In this exercise we work with 8 films that contain calcium, whose surface energy, work function and mean nearest-neighbour distance were computed at the PBE level in the unnamed code.

```
crystal           crystal structure    film  surface energy (J/m²)  work function (eV)  mean nearest-neighbour distance (Å)
Ca3Cu2Cl2O4(101)             I4/mmm  11.4 Å                   0.73                5.11                                2.216
CaAg4Bi2(10-10)                R-3m   7.0 Å                   0.57                3.90                                2.865
BaCaGa4P4(11-20)              P-3m1   5.9 Å                   0.76                3.90                                2.477
CaSb2(010)                   P2_1/m   8.6 Å                   0.46                3.78                                3.009
SrCa5(100)                     C2/m  13.0 Å                   0.44                2.88                                3.865
BaCa5(010)                     C2/m  12.0 Å                   0.51                2.83                                3.939
CaEu(11-20)                 WC type   9.7 Å                   0.51                2.68                                3.862
CsRb4Ca2As3(100)             I4/mmm  10.9 Å                   0.20                2.06                                3.323
```

At the top of the range stands BaCa5(010), with a mean nearest-neighbour distance of 3.939 Å. At the bottom stands Ca3Cu2Cl2O4(101), with 2.216 Å. If the rows are compared pairwise, the one with the larger work function usually has the smaller mean nearest-neighbour distance. SrCa5(100) runs against this trend. Its work function is larger than that of CsRb4Ca2As3(100) (2.88 eV against 2.06 eV), yet its mean nearest-neighbour distance is larger (3.865 Å against 3.323 Å).